**Calculated minimum optical phonon frequency and density of crystals of space group Pmmm that contain germanium**

The table lists the minimum optical phonon frequency and density of 10 crystals of space group Pmmm that contain germanium, calculated with PBE in CP2K.

```
crystal      min. optical phonon at Γ (cm⁻¹)  density (g/cm³)
Ti3NbSi2Ge2                               56              5.7
ZrTiSiGe                                  33              5.7
Ti2SiGe                                   77              5.3
Si3GeO8                                  190              4.6
Cs2Ge2I3Br3                             -139              4.3
NbWMo2Ge8                                116              9.2
Zr2SiGe                                   87              6.2
ZrTaGe2                                   19              9.5
CsGeI2Cl                                -180              4.2
Ta2SiGe                                  -88             11.7
```

Si3GeO8 has the highest minimum optical phonon frequency, 190 cm⁻¹, while CsGeI2Cl has the lowest, -180 cm⁻¹. The minimum optical phonon frequency and the density show no clear relation in this table. Splitting the table gives a mean minimum optical phonon frequency of 59 cm⁻¹ for the 6 crystals that contain silicon and -46 cm⁻¹ for all others.

The calculated densities are usually slightly low, since PBE usually gives volumes slightly larger than measured. Any negative value in the phonon column represents an imaginary frequency. Such a value means that this form of the structure is not stable.